Calculated density, minimum optical phonon frequency, maximum zone-centre phonon frequency without LO shift and mean nearest-neighbour distance of crystals of three elements

Here we collect 8 crystals of three elements and their density, minimum optical phonon frequency, maximum zone-centre phonon frequency without LO shift and mean nearest-neighbour distance. Every value was calculated with SevenNet-l3i5, using SevenNet.

| crystal | structure | density (g/cm³) | min. optical phonon at Γ (cm⁻¹) | max. phonon at Γ, no LO shift (cm⁻¹) | mean nearest-neighbour distance (Å) |
|---|---|---|---|---|---|
| FeNi2Pt | Pmmm | 12.38 | 77.2 | 220.56 | 2.53 |
| FeCoTe2 | Imm2 | 8.83 | −51.1 | 227.49 | 2.58 |
| Pb4Sb2O | I4/mmm | 8.80 | −130.6 | 185.25 | 2.84 |
| AlBi3O6 | R3 | 8.60 | 72.7 | 579.45 | 2.08 |
| HfVO4 | P-4m2 | 7.60 | −61.9 | 643.50 | 1.99 |
| Zr4AlN3 | P6_3/mmc | 6.22 | 34.6 | 463.05 | 2.38 |
| CuSbSe2 | R3m | 5.31 | −25.7 | 181.21 | 2.51 |
| Ti2SiN | R3m | 4.57 | 179.8 | 480.48 | 2.23 |

There is a rough trend that the mean nearest-neighbour distance is smaller where the maximum zone-centre phonon frequency without LO shift is higher. The trend breaks for FeCoTe2 and CuSbSe2. FeCoTe2 has a maximum zone-centre phonon frequency without LO shift of 227.49 cm⁻¹ and CuSbSe2 one of 181.21 cm⁻¹, yet the mean nearest-neighbour distance is 2.58 Å for FeCoTe2 and 2.51 Å for CuSbSe2, so larger for FeCoTe2. In terms of mean nearest-neighbour distance, HfVO4 sits at the low end with 1.99 Å and Pb4Sb2O at the high end with 2.84 Å. The table lists imaginary phonon frequencies as negative values. Any of those means this form of the structure is not stable.